Substitution energy, change in volume per atom and distance to the site's neighbours for point defects in crystals that contain aluminium, as calculated

Calculations with PET-MAD-S 1.6 in UPET give the substitution energy, change in volume per atom and distance to the site's neighbours for the 15 point defects in crystals that contain aluminium in the table below.

```
crystal,crystal structure,defect,substitution energy (eV),change in volume (%),mean distance to neighbours (Å)
TiAl,P4/mmm,"Ta-doped, cell of 32 atoms",0.4,0.19,2.8378
V2AlC,P6_3/mmc,"Sn-doped, cell of 32 atoms",0.7,1.62,2.8411
TiTaAl8,P2/m,"Ga-doped, cell of 40 atoms",0.2,0.01,2.8522
TiTaAl4,Amm2,"Nb-doped, cell of 36 atoms",-0.3,0.04,2.8361
AlAu4,R-3m,"Ge-doped, cell of 35 atoms",1.2,0.58,2.8637
ScAl2GaS6,R3,"Zn-doped, cell of 30 atoms",2.1,0.48,2.4921
AlCo,CsCl type,"Si-doped, cell of 32 atoms",0.0,-0.59,2.3904
AlP,zinc blende,"S-doped, cell of 54 atoms",-0.7,-0.14,2.4397
GaAlAs2,Cm,"S-doped, cell of 32 atoms",-0.5,-0.27,2.4863
TiAl2,Cmmm,"Hf-doped, cell of 36 atoms",0.2,0.95,2.8638
AlIn2SbAs2,Imm2,"Pb-doped, cell of 30 atoms",1.2,1.11,2.7327
Al2Ga2SiO8,C2/m,"Sn-doped, cell of 26 atoms",3.5,2.61,1.9669
AlInP2,I-42d,"Zn-doped, cell of 32 atoms",0.3,-1.41,2.4078
AlGaAu,R-3m,"Ag-doped, cell of 24 atoms",1.2,0.23,2.6394
ScHf3Al12,P4mm,"Ga-doped, cell of 32 atoms",0.0,-0.15,2.9128
```

In most of the table, the change in volume per atom grows with the substitution energy, so that a higher substitution energy tends to come with a larger change in volume per atom. Zn-doped AlInP2 and Nb-doped TiTaAl4 go against this. Although Zn-doped AlInP2 has the higher substitution energy of the two (0.3 eV and −0.3 eV), its change in volume per atom of −1.41 % is smaller than the 0.04 % of Nb-doped TiTaAl4. Likewise, Zn-doped ScAl2GaS6 has a higher substitution energy than Sn-doped V2AlC (2.1 eV and 0.7 eV), while its change in volume per atom is smaller: 0.48 % for Zn-doped ScAl2GaS6 and 1.62 % for Sn-doped V2AlC. Splitting the table in two, we find a mean substitution energy of 1.6 eV for the 4 crystals that contain gallium and of 0.3 eV for the rest. Of all the crystals in the table, Sn-doped Al2Ga2SiO8 has the highest substitution energy, 3.5 eV, and S-doped AlP the lowest, −0.7 eV. Each defect is neutral, and its energy assumes that atoms are exchanged with the pure elements.